We calculate the volume per atom, formation energy and band gap of 13 crystals that contain potassium with r2SCAN, using VASP, and collect the results in the table below.

| crystal | volume per atom (Å³) | formation energy (eV/atom) | band gap (eV) |
|---|---|---|---|
| Rb2KBi (F-43m) | 43.32 | -0.49 | 0.7 |
| KPdF3 (cubic perovskite) | 15.22 | -2.07 | 0.0 |
| Rb2KTaO8 (I-42m) | 16.09 | -1.59 | 3.8 |
| KNaTeO3 (P3) | 17.73 | -1.63 | 3.9 |
| K3NbSe4 (R3c) | 32.60 | -1.32 | 2.0 |
| KGaTe2 (I-42d) | 36.38 | -0.81 | 1.8 |
| K6ZnS4 (P6_3mc) | 28.81 | -1.28 | 2.4 |
| K2Mg2SbAs (Imma) | 29.51 | -0.79 | 1.8 |
| K2Te (antifluorite) | 45.71 | -1.22 | 2.6 |
| K2PtSi2 (P-3m1) | 37.26 | -0.07 | 0.0 |
| Rb2KAsCl6 (Fm-3m) | 31.73 | -1.65 | 3.7 |
| KHfTiBiO6 (F-43m) | 12.73 | -2.71 | 1.6 |
| K2WOF4 (Cmcm) | 17.12 | -2.51 | 1.1 |

In general, a larger volume per atom goes with a higher formation energy in this table. The tendency breaks for K3NbSe4 and K2Mg2SbAs. With 32.60 Å³ against 29.51 Å³, the volume per atom of K3NbSe4 is larger, yet its formation energy (-1.32 eV/atom) is lower than that of K2Mg2SbAs (-0.79 eV/atom).